**Calculated band gaps for crystals that contain oxygen**

Calculated values of band gaps for 14 crystals that contain oxygen follow. Method: SCAN, program: VASP 6.6.1. The crystal structures had been relaxed with PBE before these calculations. Unlike the other columns, mean atomic mass follows directly from the formula.

\begin{tabular}{lrrr}
\hline
crystal & structure & mean atomic mass (u) & band gap (eV) \\
\hline
LiLaRu2O6 & P4/mmm & 44.40 & 0.000 \\
MnZnO2 & Pmc2\_1 & 38.08 & 0.000 \\
YCrO4 & I4\_1/a & 34.15 & 0.000 \\
Bi4TeSO4 & P4/nmm & 105.96 & 0.000 \\
TiNbO4 & P-4m2 & 34.13 & 0.000 \\
Sr2NbBiO6 & P4/mmm & 57.31 & 0.000 \\
ZnCdO2 & R3m & 52.45 & 0.273 \\
Sr2SnPbO6 & C2/m & 59.71 & 1.093 \\
SrTiO3 & cubic perovskite & 36.70 & 2.174 \\
ZrHfPb2O6 & I4mm & 78.01 & 2.513 \\
ZrTiO4 & P2\_12\_12 & 33.85 & 3.083 \\
Ba2LaNbO6 & C2/m & 60.25 & 3.522 \\
Sr2TaInO6 & C2/m & 56.70 & 4.240 \\
NaAlO2 & Pna2\_1 & 20.49 & 4.305 \\
\hline
\end{tabular}

Mean atomic mass and band gap look unrelated across these entries. Sr2NbBiO6: mean atomic mass 57.31 u, band gap 0.000 eV. Sr2TaInO6: mean atomic mass 56.70 u, band gap 4.240 eV. Close in mean atomic mass, far apart in band gap.